The table lists 10 films that contain silicon. For each, the density of states near the Fermi level and work function come from PBEsol calculations run in CP2K. The geometries come from a prior relaxation with r2SCAN.

| crystal | crystal structure | film | DOS within 0.2 eV of the Fermi level (states/eV per atom) | work function (eV) |
|---|---|---|---|---|
| BaPt4Si4(100) | I4/m | 16.9 Å | 0.320 | 4.396 |
| TaSi2C3(11-20) | P3m1 | 8.5 Å | 0.349 | 4.427 |
| HfCoNiSi2(100) | P4/nmm | 3.7 Å | 0.738 | 4.772 |
| VWSi2Ge2(110) | P4/mmm | 6.8 Å | 0.918 | 4.448 |
| CoIrSiGe(001) | P2_1 | 9.4 Å | 0.731 | 4.942 |
| Pt2SiGe(100) | Pmn2_1 | 5.4 Å | 0.467 | 4.851 |
| NiPt3Si4(010) | P2_1/m | 5.3 Å | 0.448 | 4.859 |
| NbSi3C4(11-20) | R3m | 7.8 Å | 0.201 | 4.371 |
| MoSiC2(11-20) | R3m | 7.7 Å | 0.448 | 4.672 |
| Ti3MoSi2C6(100) | C2 | 9.7 Å | 0.268 | 4.010 |

Of the crystals in the table, CoIrSiGe(001) has the largest work function, 4.942 eV, and Ti3MoSi2C6(100) the smallest work function, 4.010 eV. There is a tendency for the density of states near the Fermi level to be higher in crystals whose work function is larger. Not every pair follows the tendency. NiPt3Si4(010) has a larger work function than VWSi2Ge2(110) (4.859 eV against 4.448 eV), yet its density of states near the Fermi level of 0.448 states/eV per atom is lower than the 0.918 states/eV per atom of VWSi2Ge2(110).